**The surface energy and minimum direct gap of films with (110) faces**

The table below lists the surface energy and minimum direct gap of 6 films with (110) faces, all calculated with r2SCAN in the unnamed code.

| crystal | crystal structure | film | surface energy (J/m²) | minimum direct gap (eV) |
|---|---|---|---|---|
| SiGeO4(110) | C222_1 | 10.0 Å | 1.257 | 4.6 |
| CdS(110) | zinc blende | 18.5 Å | 0.465 | 1.8 |
| ScN(110) | zinc blende | 6.8 Å | 1.721 | 2.1 |
| Bi2SeO6(110) | Ccce | 5.3 Å | 0.238 | 3.6 |
| BeSe(110) | zinc blende | 14.6 Å | 0.567 | 3.4 |
| SiO2(110) | C222_1 | 13.0 Å | 1.974 | 2.4 |

Whatever the minimum direct gap, the surface energy seems to go its own way in this table. Of all the crystals here, SiO2(110) has the highest surface energy (1.974 J/m²) and Bi2SeO6(110) the lowest (0.238 J/m²).